For 8 crystals of space group P3m1 that contain phosphorus, the mean nearest-neighbour distance, density and formation energy were calculated in SIESTA 5.4.2 at the RPBE level and are listed below.

| crystal | mean nearest-neighbour distance (Å) | density (g/cm³) | formation energy (eV/atom) |
|---|---|---|---|
| Na3Li3P2 | 2.7314 | 1.5 | -0.45 |
| In3SbAsP | 2.6980 | 4.9 | -0.19 |
| Ga2SbP | 2.5119 | 4.6 | -0.22 |
| AlGaInP3 | 2.4324 | 3.6 | -0.41 |
| In2PN | 2.3325 | 5.2 | 0.08 |
| Ga2PN | 2.1198 | 4.5 | -0.20 |
| B2SbP | 2.0706 | 4.7 | 0.15 |
| Al3PN2 | 1.9888 | 2.8 | -0.81 |

Formation energy and density tend to rise together here, with some exceptions. Compare Na3Li3P2 with Al3PN2. The formation energy of Na3Li3P2 is higher (-0.45 eV/atom against -0.81 eV/atom), yet its density (1.5 g/cm³) is lower than that of Al3PN2 (2.8 g/cm³). The highest formation energy in the table belongs to B2SbP (0.15 eV/atom), the lowest to Al3PN2 (-0.81 eV/atom).